### Calculated band gaps for crystals of two elements

For 10 crystals of two elements, the band gaps given here come from PBE calculations run in FLEUR. Structures used here come from an earlier relaxation with PBE+D3(BJ). Mean atomic masses are taken from the formulas, not from the calculations.

| crystal | structure | mean atomic mass (u) | band gap (eV) |
|---|---|---|---|
| NbS2 | P6_3/mmc | 52.34 | 0.000 |
| CdCl2 | CdI2 type | 61.10 | 3.504 |
| HfS3 | P2_1/m | 68.67 | 1.010 |
| VSe2 | CdI2 type | 69.63 | 0.000 |
| GaSe | P-6m2 | 74.35 | 0.776 |
| GaSe | R3m | 74.35 | 0.776 |
| PtO2 | P6_3mc | 75.69 | 1.355 |
| MoSe2 | P6_3/mmc | 84.63 | 0.733 |
| InSe | P-6m2 | 96.90 | 0.292 |
| CdI2 | P-3m1 | 122.07 | 2.163 |

Averaged over the 5 crystals that contain selenium, the band gap is 0.515 eV, compared with 1.606 eV for the rest. Sorting by band gap does not bring the mean atomic masses into any clear order.